This table contains lattice parameter a and density of states near the Fermi level of 6 crystals of space group P-6m2 that contain nitrogen, computed at the PW91 level with VASP 6.6.1.

```
crystal     a (Å)  DOS within 0.2 eV of the Fermi level (states/eV per atom)
HfRuN2     3.1277                                                      0.720
HfTiN2     3.0598                                                      0.283
Zr2TaSbN4  3.1465                                                      0.403
Zr2TaNbN4  3.0753                                                      0.406
ZrHfN2     3.1726                                                      0.270
Zr2HfTaN4  3.1216                                                      0.372
```

The lattice parameter a ranges from 3.0598 Å for HfTiN2 to 3.1726 Å for ZrHfN2. No clear relation between the density of states near the Fermi level and the lattice parameter a is seen in this table.